# Computed maximum shift of a host atom and defect formation energy for point defects in crystals that contain cadmium

For 10 point defects in crystals that contain cadmium I calculated maximum shift of a host atom and defect formation energy with r2SCAN. The runs were done in VASP, and the results are in the table.

```
crystal,crystal structure,defect,max. shift of a host atom (Å),defect formation energy (eV)
MgCdAg2,Heusler,"Cd-on-Ag antisite, cell of 32 atoms",0.07,0.2
Cd,hcp,"Cd vacancy, cell of 35 atoms",0.19,0.3
CdZnS2,P-4m2,"S interstitial, cell of 33 atoms",1.12,1.6
CdO,rock salt,"O interstitial, cell of 33 atoms",0.70,1.7
CdPb4Te4S,R3m,"Te-on-Pb antisite (site 2 of 4), cell of 30 atoms",0.61,2.0
ZnCdTe2,P-4m2,"Te-on-Cd antisite, cell of 32 atoms",0.31,2.6
Cd3Hg3Se4S2,P3m1,"Hg vacancy (site 1 of 3), cell of 35 atoms",0.24,2.7
Cd2SeS,R3m,"S vacancy (site 1 of 2), cell of 31 atoms",0.73,3.1
Zn2Cd2Se3S,Pm,"Se vacancy (site 3 of 3), cell of 31 atoms",0.97,3.5
Cr2CdSe4,spinel,"Cr vacancy, cell of 27 atoms",0.12,4.4
```

The defect formation energy of the Cr vacancy in Cr2CdSe4 is the highest in the set (4.4 eV), and that of the Cd-on-Ag antisite in MgCdAg2 is the lowest (0.2 eV). Knowing the maximum shift of a host atom of a crystal here tells you little about its defect formation energy. Only neutral defects are considered, and their energies take the pure elements as the source and sink of atoms.